Distance to the site's neighbours and maximum gap near the Fermi level: values for point defects in crystals that contain tin

The table below gives the distance to the site's neighbours and maximum gap near the Fermi level of 17 point defects in crystals that contain tin, all calculated with r2SCAN in VASP.

| crystal | crystal structure | defect | mean distance to neighbours (Å) | max. gap near the Fermi level (eV) |
|---|---|---|---|---|
| Rb2SnF6 | P-3m1 | K-doped, cell of 27 atoms | 2.990 | 6.4 |
| HfSi2SnO8 | I-4m2 | 25% In | 1.991 | 3.1 |
| Si5SnC6 | P31m | Ge-doped, cell of 36 atoms | 1.990 | 2.8 |
| Rb2SnBr6 | Fm-3m | K-doped, cell of 36 atoms | 3.782 | 2.3 |
| Hf2GeSnO6 | – | Nb-doped, sheet, cell of 30 atoms | 2.056 | 2.3 |
| Sr2SnS4 | Ama2 | Pb-doped, cell of 28 atoms | 2.502 | 2.1 |
| SiGeSnN4 | Imma | Sb-doped, cell of 28 atoms | 2.096 | 2.0 |
| Zn2SiSnN4 | Pc | 12.5% Al | 1.912 | 1.9 |
| SnO2 | Pa-3 | Ta-doped, cell of 24 atoms | 2.021 | 1.8 |
| SnC7 | P-43m | Al-doped, cell of 32 atoms | 1.821 | 1.7 |
| WSnO4 | P2_13 | In-doped, cell of 24 atoms | 2.211 | 1.5 |
| Si2Ge3SnN8 | Pm | 12.5% C | 1.960 | 1.2 |
| SrAlSnH | P3m1 | Si-doped, cell of 36 atoms | 2.500 | 0.9 |
| HfSnS4 | Imma | Sb-doped, cell of 24 atoms | 2.490 | 0.8 |
| CdCu2SnTe4 | I-42m | 25% S | 2.419 | 0.4 |
| Si3Ge5Sn2 | Imm2 | Bi-doped, cell of 30 atoms | 2.740 | 0.3 |
| Si3Sn | R3m | Ga-doped, cell of 28 atoms | 2.391 | 0.2 |

In this table the largest maximum gap near the Fermi level belongs to K-doped Rb2SnF6 (6.4 eV) and the smallest to Ga-doped Si3Sn (0.2 eV). No consistent connection between the distance to the site's neighbours and the maximum gap near the Fermi level can be seen among these crystals.